**Calculated electron affinity and band gap for sheets that contain tin**

For 10 sheets that contain tin, electron affinity and band gap were calculated with HSE06 using VASP. The results are listed below. Crystal structures were relaxed beforehand with PBE+D3(BJ).

```
crystal                           form  electron affinity (eV)  band gap (eV)
SnS2       parallel, S over a deeper S                    4.97            2.4
Pt3SnS8                   single layer                    4.54            2.3
PtSnS4                    single layer                    4.61            2.1
Zr2PtSnS8                     2 layers                    5.09            1.9
SnSe2                     single layer                    5.08            1.4
Sn2Se3S                       2 layers                    5.19            1.3
Hf2TiSnS8                 single layer                    5.54            1.3
HfSnS4                    single layer                    6.03            1.2
ZrSnS4                        3 layers                    6.21            1.0
ZrSn3Se8                  single layer                    5.66            0.9
```

Values of electron affinity range from 4.54 eV for Pt3SnS8 to 6.21 eV for ZrSnS4. The table shows a tendency for band gap to be smaller where electron affinity is larger. The tendency does not hold for SnS2 and Pt3SnS8. With electron affinity values of 4.97 eV and 4.54 eV, the band gap of SnS2 is larger: 2.4 eV against 2.3 eV. Averaged over the 3 crystals that contain platinum, electron affinity is 4.75 eV. Over the other crystals it is 5.53 eV.